Formation energy and Debye temperature for a set of crystals that contain carbon

For 18 crystals that contain carbon, the formation energy and Debye temperature were calculated with PET-MAD-S 1.6 using UPET, and the results are collected in the following table.

| crystal | structure | formation energy (eV/atom) | elastic Debye temperature (K) |
|---|---|---|---|
| Zr6CN5 | P-3m1 | -1.85 | 636 |
| Zr2Hf2CN3 | R-3m | -1.79 | 544 |
| Zr4C3N | Pm-3m | -1.33 | 689 |
| Sc2CN | P4/mmm | -1.25 | 788 |
| Zr2Nb3C2N3 | I4mm | -1.22 | 615 |
| Sc3SnC | Pm-3m | -0.92 | 493 |
| TiNb2C3 | P-3m1 | -0.83 | 726 |
| TiWCN | R3m | -0.77 | 552 |
| Ta5VC6 | C2/m | -0.71 | 499 |
| Ta2C | P-31m | -0.69 | 420 |
| TaMo2CN2 | P-6m2 | -0.68 | 581 |
| TaV3C4 | Pm-3m | -0.60 | 662 |
| TaRuWC | P-6m2 | -0.24 | 398 |
| NbSiC2 | R3m | -0.02 | 644 |
| Si5PbC6 | Cm | 0.09 | 783 |
| Si9GePb2C12 | P3m1 | 0.16 | 764 |
| Si2SnC | P31m | 0.36 | 502 |
| Ge2Pb5C3 | P3m1 | 1.08 | 198 |

At one end of the range lies Ge2Pb5C3, with a formation energy of 1.08 eV/atom. At the other lies Zr6CN5, with -1.85 eV/atom. Comparing Debye temperature with formation energy across the table reveals no clear pattern. Close in Debye temperature (788 K and 783 K), the crystals Sc2CN and Si5PbC6 are far apart in formation energy, at -1.25 eV/atom and 0.09 eV/atom. Averaged over the 3 crystals that contain lead, the formation energy is 0.44 eV/atom. For the remaining crystals the mean is -0.84 eV/atom.